Crystals of space group C2: band gap and volume per atom

The table below lists the band gap and volume per atom of 14 crystals of space group C2, calculated with PBEsol in VASP. The mean atomic mass needs no calculation, since it follows from the formula alone.

```
crystal        mean atomic mass (u)  band gap (eV)  volume per atom (Å³)
CuAgHgSnTe4                   125.1            0.0                 31.16
Sn4Pb6Te6SeS3                 132.9            0.0                 29.74
GaSbTe2Se                     105.1            0.0                 28.62
Cd2Ge2Bi2AsP                  111.7            0.0                 28.29
AlGa2SbAs2                     73.0            0.5                 24.64
Cu3SbTe2S2                     79.0            0.0                 22.79
Al4GaInAs2P4                   47.2            1.3                 21.94
KCrBi2O7                       56.5            0.0                 17.53
Ni3Sb2PCl                      69.4            0.0                 16.51
ZrHfTi2Si6Ge2                  56.6            0.0                 15.35
ZrTi3Si4Ge4                    53.1            0.0                 15.26
Hf2Si3PbN8                     54.3            1.4                 11.83
Zr2Hf2TaNbN6                   74.8            0.0                 11.19
ZrTiNb4N6                      49.6            0.0                 10.51
```

- The mean atomic mass and the volume per atom broadly move together. A crystal with a higher mean atomic mass will usually have a larger volume per atom, though not always.
- The trend does not hold everywhere. Compare Zr2Hf2TaNbN6 and Al4GaInAs2P4, with a mean atomic mass of 74.8 u and 47.2 u respectively. Although Zr2Hf2TaNbN6 has the higher mean atomic mass, its volume per atom of 11.19 Å³ is smaller than the 21.94 Å³ found for Al4GaInAs2P4.
- At the top of the range for volume per atom is CuAgHgSnTe4, with 31.16 Å³. At the bottom is ZrTiNb4N6, with 10.51 Å³.
- The mean volume per atom is 11.18 Å³ among the 3 crystals that contain nitrogen and 22.89 Å³ among the remainder.